### Values of band gaps in crystals of space group Cm that contain phosphorus

Here are 9 crystals of space group Cm that contain phosphorus with their band gaps. The values were calculated with LAK, using VASP 6.6.1. For the crystal structures, a relaxation with another method, r2SCAN, was done first. Only the mean atomic mass is not a calculated value here. It is taken from the formula of each crystal.

```
crystal      band gap (eV)  mean atomic mass (u)
Al4In2P5N            0.639                    42
Ta4AsP3              0.000                   111
AlGaIn3As4P          1.158                    77
In6Bi2Sb3P           0.000                   125
AlGaInAsP2           1.818                    58
Al2In4Sb3P3          0.560                    81
Al5InP6              2.150                    36
In2AsP               1.002                    84
In6Sb3As2P           0.000                   103
```

There is a tendency for a larger band gap to go with a lower mean atomic mass. It is a tendency, not a strict rule. The tendency does not hold for AlGaIn3As4P and Al4In2P5N. Although AlGaIn3As4P has a larger band gap (1.158 eV against 0.639 eV), its mean atomic mass (77 u) is higher than that of Al4In2P5N (42 u). Averaged over the 5 crystals that contain aluminium, the band gap is 1.265 eV. For the remaining crystals the mean is 0.251 eV.